Calculated elastic constant C11, formation energy, Debye temperature and lattice parameter a of crystals with the Heusler structure that contain iron

Calculations with PBEsol in VASP 6.6.1 were made for 11 crystals with the Heusler structure that contain iron, and the elastic constant C11, formation energy, Debye temperature and lattice parameter a obtained from them are listed below.

\begin{tabular}{lrrrr}
\hline
crystal & C11 (GPa) & formation energy (eV/atom) & elastic Debye temperature (K) & a (Å) \\
\hline
Mn2FeCo & 314 & 0.060 & 528.5 & 5.58 \\
GaFeCo2 & 285 & -0.246 & 488.8 & 5.64 \\
VGaFe2 & 413 & -0.379 & 583.0 & 5.64 \\
NbAlFe2 & 415 & -0.442 & 597.9 & 5.85 \\
VInFe2 & 336 & 0.031 & 448.0 & 5.89 \\
HfVFe2 & 314 & -0.187 & 332.4 & 5.94 \\
ScTaFe2 & 374 & -0.238 & 412.7 & 6.05 \\
FeRu2Sn & 319 & 0.018 & 406.9 & 6.15 \\
ZrFe2Sn & 335 & -0.317 & 462.7 & 6.16 \\
FeOs2Sn & 337 & 0.401 & 335.9 & 6.19 \\
FeRu2Pb & 281 & 0.413 & 326.4 & 6.24 \\
\hline
\end{tabular}

The Debye temperature and the lattice parameter a largely ran against each other: a higher Debye temperature usually came with a smaller lattice parameter a. An exception was found in ZrFe2Sn and HfVFe2. Although the Debye temperature was higher for ZrFe2Sn (462.7 K) than for HfVFe2 (332.4 K), the lattice parameter a of ZrFe2Sn was larger: 6.16 Å against 5.94 Å.